Calculated values of volume per atom, elastic constant C44 and elastic constant C12 follow for 12 crystals that contain magnesium. Method: MACE-MPA-0. Program: MACE.

| crystal | volume per atom (Å³) | C44 (GPa) | C12 (GPa) |
|---|---|---|---|
| MgCl2 (I-42d) | 33.535 | 4.44 | 1.8 |
| Mg3Cd2Te2Se3 (R3m) | 31.122 | 11.82 | 30.7 |
| Mg2GaCuTe4 (I-42m) | 31.488 | 21.45 | 33.6 |
| MgCd2SeS2 (P3m1) | 26.520 | 13.31 | 38.9 |
| MgZnSi2Sb4 (I-4) | 29.720 | 21.64 | 40.9 |
| Mg2CdSnSe4 (P4/mmm) | 23.547 | 21.62 | 43.9 |
| Mg3Cd5SeS7 (P3m1) | 25.578 | 13.25 | 44.8 |
| Mg2InCuS4 (I-42m) | 22.561 | 31.26 | 51.0 |
| Mg4SiPbO8 (F-43m) | 11.144 | 88.22 | 108.1 |
| MgHf2ZnO6 (R3) | 11.852 | 40.90 | 132.5 |
| MgTi4MnO8 (F-43m) | 11.380 | 37.49 | 139.2 |
| MgOsO3 (R-3c) | 10.602 | 62.28 | 230.7 |

Broadly, as the elastic constant C12 rises here, the volume per atom falls. Not every pair follows the tendency. Mg2GaCuTe4 has a higher elastic constant C12 than Mg3Cd2Te2Se3 (33.6 GPa and 30.7 GPa), but its volume per atom is larger (31.488 Å³ and 31.122 Å³). The smallest volume per atom is that of MgOsO3, 10.602 Å³. The largest is that of MgCl2, 33.535 Å³. Taking the 4 crystals that contain oxygen, the volume per atom averages 11.245 Å³, against 28.009 Å³ for the remainder.